**Crystals of four elements: calculated volume per atom and density**

The table lists the volume per atom and density of 15 crystals of four elements, calculated at the PBEsol level with GPAW 26.7.0.

```
crystal,structure,volume per atom (Å³),density (g/cm³)
Mg2CdCu3As4,P-42m,19.901,5.43
CrW2CN2,Amm2,9.467,13.44
K2NaFeF6,Fm-3m,14.313,3.14
Al2In2AsN3,Pm,15.334,5.42
Al4Cu4PdSn,Cm,14.821,6.58
BiSbTe2S,R3m,28.308,7.25
MnFeNiPt,P4mm,12.630,11.98
NaGa2CdPd,P4/nmm,20.600,6.15
TaWSiC,C2/m,12.870,13.06
BaPbPBr,Pmm2,42.753,4.42
TiSn2BiO6,Fm-3m,13.797,7.10
AlGa3In2As6,P31m,24.581,5.15
AlCuGeSe4,I-4,22.716,5.00
ZnAu2SnO4,P-3m1,13.873,9.61
Sc4ZnGa2Ru,R-3m,17.432,5.78
```

The data indicate an inverse tendency: where the volume per atom is larger, the density is mostly lower. One departure from the trend concerns BiSbTe2S and K2NaFeF6: the volume per atom of BiSbTe2S is larger (28.308 Å³ versus 14.313 Å³), yet its density (7.25 g/cm³) is higher than that of K2NaFeF6 (3.14 g/cm³).

Although BiSbTe2S has the larger volume per atom, it is the denser of the two because its atoms are heavier on average, with a mean atomic mass of 123.6 u compared with 27.1 u for K2NaFeF6. The density ranges from 3.14 g/cm³ for K2NaFeF6 to 13.44 g/cm³ for CrW2CN2.